Below are energy above the bulk and minimum direct gap of 9 sheets that contain chlorine. All values were calculated with PBE+D3(BJ) in VASP.

| crystal | form | energy above the bulk (J/m²) | minimum direct gap (eV) |
|---|---|---|---|
| LuYCl6 | 3 layers | 0.168 | 4.9 |
| YScCl6 | 2 layers | 0.177 | 4.1 |
| MgCdBr2Cl2 | 2 layers | 0.203 | 3.6 |
| LiGaCl4 | 2 layers | 0.207 | 3.3 |
| BeCl2 | 2 layers | 0.231 | 6.3 |
| TiZnCl2O2 | 2 layers | 0.246 | 1.7 |
| CuCl | 3 layers | 0.270 | 2.3 |
| BiTeCl | 2 layers | 0.348 | 1.1 |
| PdPtCl4 | single layer | 0.371 | 1.3 |

Where the energy above the bulk is higher, the minimum direct gap is usually smaller. The trend fails for BeCl2 against YScCl6. Energy above the bulk: 0.231 J/m² and 0.177 J/m². Minimum direct gap: 6.3 eV and 4.1 eV. So BeCl2 has the higher energy above the bulk, yet its minimum direct gap is larger. The energy above the bulk is highest for PdPtCl4, at 0.371 J/m², and lowest for LuYCl6, at 0.168 J/m².